Current results on mean nearest-neighbour distance, formation energy and density for crystals that contain tellurium

I have now computed mean nearest-neighbour distance, formation energy and density for 17 crystals that contain tellurium with PBE, running CP2K 2026.2, and the results are collected in the following table. Unlike the other columns, the mean atomic mass needs no calculation beyond the formula.

| crystal | structure | mean atomic mass (u) | mean nearest-neighbour distance (Å) | formation energy (eV/atom) | density (g/cm³) |
|---|---|---|---|---|---|
| CsBiTeSe | Pmm2 | 137 | 3.0843 | −0.4783 | 4.4 |
| SrLi3ScTe4 | P-43m | 74 | 2.8741 | −1.0190 | 3.6 |
| Zn6TeS5 | P3m1 | 57 | 2.3810 | −0.7650 | 4.3 |
| Zn2HgTe2S | P3m1 | 103 | 2.5715 | −0.3933 | 5.9 |
| ZnHgSiTe4 | I-4 | 115 | 2.6282 | −0.1955 | 5.6 |
| HgSnPb4Te6 | P-3m1 | 159 | 3.2191 | −0.3850 | 7.8 |
| CsLiTeO4 | I-4 | 47 | 2.0812 | −1.2535 | 3.6 |
| CdHg2Te2Se | P3m1 | 141 | 2.8029 | −0.2922 | 6.7 |
| ZrTe | WC type | 109 | 2.9440 | −0.8922 | 7.4 |
| GeSnSb4Te8 | Cm | 121 | 2.8862 | −0.0467 | 5.7 |
| Ag2As2Te3S3 | Cm | 84 | 2.4941 | 0.0271 | 4.5 |
| SbTe4 | P4/mcc | 126 | 2.9583 | 0.0912 | 6.1 |
| Ag2As2TeSe2S3 | Cm | 75 | 2.4381 | −0.0003 | 4.3 |
| ZnCd2HgTe4 | P3m1 | 125 | 2.8093 | −0.3622 | 5.9 |
| CdGe3Te2S2 | P4/mmm | 81 | 2.8641 | −0.1247 | 5.5 |
| Sn8Te3Se3S2 | Pmm2 | 102 | 2.8851 | −0.3348 | 5.6 |
| GeSb2Te2Se2 | Pmm2 | 104 | 2.7519 | −0.0748 | 5.5 |

The mean density differs between the two groups, at 6.4 g/cm³ for the 5 crystals that contain mercury and 5.0 g/cm³ for all others. I see a general tendency for a higher mean atomic mass to go with a higher density. The trend does not hold for CsBiTeSe and Zn2HgTe2S. Although the mean atomic mass of CsBiTeSe is higher (137 u compared with 103 u), its density of 4.4 g/cm³ is lower than the 5.9 g/cm³ of Zn2HgTe2S. I find CsBiTeSe to be the less dense crystal despite its heavier atoms. Each atom takes up more room (52.12 Å³ for CsBiTeSe, 28.86 Å³ for Zn2HgTe2S), and because density is the mean atomic mass divided by the volume per atom, the extra room outweighs the extra mass. Whether all of these crystals can actually be made is not shown by calculations like these, and some of them exist only on paper.